### Crystals of space group Cmmm and their computed formation energy and volume per atom

The formation energy and volume per atom shown in the table for 16 crystals of space group Cmmm are not measured but computed, using PET-MAD-S 1.6 as implemented in UPET 0.3.1.

```
crystal     formation energy (eV/atom)  volume per atom (Å³)
TaNb3N4                          -1.10                  10.8
Nb3Au                            -0.07                  17.9
Na2YTe2F                         -1.93                  28.5
TiAl2                            -0.47                  15.7
SnPb7Se4S4                       -0.65                  27.9
TaNb                              0.00                  18.2
K4Br3Cl                          -2.08                  30.4
Al5Cu                            -0.04                  15.0
Zr4CN3                           -1.80                  12.4
HfTiC                            -0.77                  14.6
Ag9AuBi2                          0.06                  19.4
AgSbF4                           -1.90                  17.5
GaIn3Te4                         -0.36                  29.1
Ti4CN3                           -1.79                   9.7
Hg6Te5Se                         -0.06                  27.7
Hf4CN3                           -1.77                  11.9
```

Of all the crystals in the table, K4Br3Cl has the largest volume per atom, at 30.4 Å³, whereas Ti4CN3 has the smallest volume per atom, at 9.7 Å³. For this set of crystals, the formation energy and the volume per atom vary largely independently of one another. The sequence Ti4CN3 9.7 Å³, Zr4CN3 12.4 Å³, Hf4CN3 11.9 Å³ replaces a single element by the next one down its group, but the volume per atom does not change in one direction all the way. If we separate out the 3 crystals that contain tellurium, their mean volume per atom is 28.4 Å³, while the others average 17.0 Å³. A close similarity in formation energy does not guarantee one in volume per atom. Na2YTe2F (-1.93 eV/atom) and AgSbF4 (-1.90 eV/atom) are a case in point, with a volume per atom of 28.5 Å³ and 17.5 Å³.